Take 18 point defects in crystals that contain bismuth. Their distance to the site's neighbours and change in volume per atom were worked out with PBE+D3(BJ) in Quantum ESPRESSO 7.5, and that is what the table shows.

| crystal | crystal structure | defect | mean distance to neighbours (Å) | change in volume (%) |
|---|---|---|---|---|
| BiSbTe3 | Cm | 16.7% As | 2.795 | −4.46 |
| BiSe | P-3m1 | 4.17% Sb | 2.923 | −0.42 |
| Bi2Se3 | R-3m | 4.76% Cl | 3.146 | 1.32 |
| Bi2TeI | R-3m | 12.5% Br | 3.029 | 0.33 |
| PbBi2Sb2Te7 | P3m1 | Cd-doped, cell of 36 atoms | 3.053 | −0.70 |
| Bi3Se4 | R-3m | 25% P | 2.912 | −4.51 |
| Bi4SeS | P-3m1 | Cl-doped, cell of 36 atoms | 3.006 | 1.76 |
| BiSBr | Pnma | 25% Pb | 2.886 | −0.09 |
| Bi2Te2Se | R-3m | 14.3% Sb, −1% biaxial strain in the (0001) plane | 3.112 | 0.04 |
| BiTe | P-3m1 | Sn-doped, cell of 36 atoms | 2.992 | −0.46 |
| Ca3BiN | Pm-3m | 25% Sn | 3.400 | −0.10 |
| BiSbTe2Se | R3m | 14.3% As | 2.963 | −0.91 |
| Bi6TeSe5 | P3m1 | Cl-doped, cell of 36 atoms | 2.944 | 0.60 |
| BiTeCl | P6_3mc | 25% Sb, +4.5% biaxial strain in the (0001) plane | 2.972 | −1.10 |
| Bi2TeSe2 | R-3m | 12.5% As | 2.865 | −1.44 |
| BiSb5Te6 | P3m1 | 20% Ge | 2.742 | −2.33 |
| BiSb3Te6 | R3m | 16.7% P | 2.723 | −7.86 |
| Bi2TeSe | P3m1 | Cl-doped, cell of 36 atoms | 3.202 | −0.01 |

Looking across the table, a larger distance to the site's neighbours tends to come with a larger change in volume per atom. Compare Cd-doped PbBi2Sb2Te7 with Cl-doped Bi6TeSe5. The distance to the site's neighbours is larger for Cd-doped PbBi2Sb2Te7 (3.053 Å against 2.944 Å), but the change in volume per atom of Cd-doped PbBi2Sb2Te7 is smaller (−0.70 % against 0.60 %). Likewise, if you compare Ca3BiN with 25% Sn with Cl-doped Bi4SeS, you find that the distance to the site's neighbours of Ca3BiN with 25% Sn is larger, at 3.400 Å versus 3.006 Å, but the change in volume per atom of Ca3BiN with 25% Sn (−0.10 %) is smaller than that of Cl-doped Bi4SeS (1.76 %). The mean change in volume per atom is −3.25 % for the 5 crystals that contain antimony and −0.31 % for all the rest.